**Calculated formation energy and maximum zone-centre phonon frequency without LO shift of crystals that contain oxygen**

Using PBEsol in VASP, we obtain the formation energy and maximum zone-centre phonon frequency without LO shift of 14 crystals that contain oxygen. The table below lists the results.

```json
[
  {"crystal": "CsO", "structure": "Immm", "formation energy (eV/atom)": -1.1294, "max. phonon at Γ, no LO shift (cm⁻¹)": 837.3},
  {"crystal": "Si2GeO6", "structure": "C2", "formation energy (eV/atom)": -2.4794, "max. phonon at Γ, no LO shift (cm⁻¹)": 1098.5},
  {"crystal": "NaNbO3", "structure": "P4/mbm", "formation energy (eV/atom)": -2.5996, "max. phonon at Γ, no LO shift (cm⁻¹)": 871.0},
  {"crystal": "LaAl2BiO6", "structure": "I-42m", "formation energy (eV/atom)": -2.8222, "max. phonon at Γ, no LO shift (cm⁻¹)": 743.9},
  {"crystal": "Sr2HfO4", "structure": "I4/mmm", "formation energy (eV/atom)": -3.2939, "max. phonon at Γ, no LO shift (cm⁻¹)": 623.8},
  {"crystal": "Li5TaO5", "structure": "C2/m", "formation energy (eV/atom)": -2.4125, "max. phonon at Γ, no LO shift (cm⁻¹)": 740.8},
  {"crystal": "Cd2As2O7", "structure": "C2/m", "formation energy (eV/atom)": -1.2832, "max. phonon at Γ, no LO shift (cm⁻¹)": 907.9},
  {"crystal": "Ca2NiWO6", "structure": "Fm-3m", "formation energy (eV/atom)": -2.3126, "max. phonon at Γ, no LO shift (cm⁻¹)": 886.7},
  {"crystal": "SrCaHf2O6", "structure": "Amm2", "formation energy (eV/atom)": -3.4289, "max. phonon at Γ, no LO shift (cm⁻¹)": 814.2},
  {"crystal": "ZnCdW2O8", "structure": "P2", "formation energy (eV/atom)": -1.9445, "max. phonon at Γ, no LO shift (cm⁻¹)": 875.9},
  {"crystal": "SiO2", "structure": "Pna2_1", "formation energy (eV/atom)": -2.8850, "max. phonon at Γ, no LO shift (cm⁻¹)": 1184.0},
  {"crystal": "CdO", "structure": "zinc blende", "formation energy (eV/atom)": -1.0127, "max. phonon at Γ, no LO shift (cm⁻¹)": 335.9},
  {"crystal": "LiBiO3", "structure": "C2/m", "formation energy (eV/atom)": -1.2560, "max. phonon at Γ, no LO shift (cm⁻¹)": 561.0},
  {"crystal": "AlBiO4", "structure": "P3_221", "formation energy (eV/atom)": -1.5431, "max. phonon at Γ, no LO shift (cm⁻¹)": 825.7}
]
```

In this table, the formation energy does not follow the maximum zone-centre phonon frequency without LO shift in any clear way. SiO2 has the highest maximum zone-centre phonon frequency without LO shift in the table, 1184.0 cm⁻¹, and CdO has the lowest, 335.9 cm⁻¹.